Films with (11-20) faces that contain oxygen: calculated surface energy, electron affinity and ionisation energy

For 11 films with (11-20) faces that contain oxygen we calculated the surface energy, electron affinity and ionisation energy with PBEsol, using VASP. The results are collected in the table below.

<table>
<tr><th>crystal</th><th>crystal structure</th><th>film</th><th>surface energy (J/m²)</th><th>electron affinity (eV)</th><th>ionisation energy (eV)</th></tr>
<tr><td>Cs2O(11-20)</td><td>R-3m</td><td>10.3 Å</td><td>0.2</td><td>1.439</td><td>2.3</td></tr>
<tr><td>BaNiO3(11-20)</td><td>P6_3mc</td><td>11.2 Å</td><td>0.9</td><td>4.138</td><td>4.8</td></tr>
<tr><td>LiBiO3(11-20)</td><td>R-3c</td><td>5.4 Å</td><td>1.0</td><td>6.455</td><td>7.0</td></tr>
<tr><td>YZnPO(11-20)</td><td>R-3m</td><td>9.6 Å</td><td>1.1</td><td>2.973</td><td>4.2</td></tr>
<tr><td>SrBiSbO6(11-20)</td><td>P312</td><td>10.9 Å</td><td>1.1</td><td>5.920</td><td>7.1</td></tr>
<tr><td>MgSiO3(11-20)</td><td>R3c</td><td>7.3 Å</td><td>1.3</td><td>3.160</td><td>6.8</td></tr>
<tr><td>ZrZnO3(11-20)</td><td>R3c</td><td>10.6 Å</td><td>1.3</td><td>3.730</td><td>6.8</td></tr>
<tr><td>AlInO3(11-20)</td><td>R3m</td><td>4.9 Å</td><td>1.5</td><td>4.924</td><td>6.1</td></tr>
<tr><td>LiInO2(11-20)</td><td>R-3m</td><td>4.8 Å</td><td>1.5</td><td>3.938</td><td>5.1</td></tr>
<tr><td>LaLuCO(11-20)</td><td>R3m</td><td>5.3 Å</td><td>1.8</td><td>2.476</td><td>2.6</td></tr>
<tr><td>Al2O3(11-20)</td><td>R-3c</td><td>9.5 Å</td><td>2.2</td><td>3.726</td><td>7.0</td></tr>
</table>

In most rows, a larger electron affinity is paired with a higher ionisation energy. Treat this as a tendency, not a rule. A counterexample: BaNiO3(11-20) (electron affinity 4.138 eV, ionisation energy 4.8 eV) and MgSiO3(11-20) (electron affinity 3.160 eV, ionisation energy 6.8 eV). The electron affinity of BaNiO3(11-20) is larger, yet its ionisation energy is lower.

AlInO3(11-20) and Al2O3(11-20) are a further exception. The electron affinity is larger for AlInO3(11-20) (4.924 eV) than for Al2O3(11-20) (3.726 eV), but the ionisation energy does not follow, since 6.1 eV for AlInO3(11-20) is lower than 7.0 eV for Al2O3(11-20). The largest electron affinity in the table belongs to LiBiO3(11-20), and the smallest electron affinity belongs to Cs2O(11-20).